### Band gaps for a set of crystals of three elements

For 9 crystals of three elements, the band gaps were computed with HISS, using the unnamed code. The results are given in the table. Structural relaxation was done beforehand with r2SCAN+rVV10. The mean atomic mass in the table is not a result of the calculations. It follows directly from the formula.

| crystal | structure | band gap (eV) | mean atomic mass (u) |
|---|---|---|---|
| SnSb2Te4 | R-3m | 0.610 | 124.66 |
| GePb3Se4 | R-3m | 0.230 | 126.26 |
| In2Ge2Te5 | P-3m1 | 0.000 | 112.54 |
| GePb3Se4 | C2/m | 0.503 | 126.26 |
| PdN2O6 | P2_1/c | 4.721 | 25.60 |
| SiHCl2 | P2_1/c | 6.402 | 25.00 |
| GePb3Se4 | Pm | 0.724 | 126.26 |
| ZnMoO4 | C2/c | 4.717 | 37.55 |
| Ag2WSe4 | I-42m | 1.849 | 102.21 |

Of all the crystals listed, SiHCl2 has the largest band gap, at 6.402 eV. The smallest value belongs to In2Ge2Te5, at 0.000 eV. Crystals with a larger band gap mostly have a lower mean atomic mass, though this is a tendency and not a strict rule. The trend does not hold for GePb3Se4 (Pm) and In2Ge2Te5. The band gap is 0.724 eV for GePb3Se4 (Pm) and 0.000 eV for In2Ge2Te5, while the mean atomic mass is 126.26 u and 112.54 u respectively, so the mean atomic mass of GePb3Se4 (Pm) is higher. Of the crystals in the table, 4 contain germanium. Their mean band gap is 0.364 eV, while the others average 3.660 eV.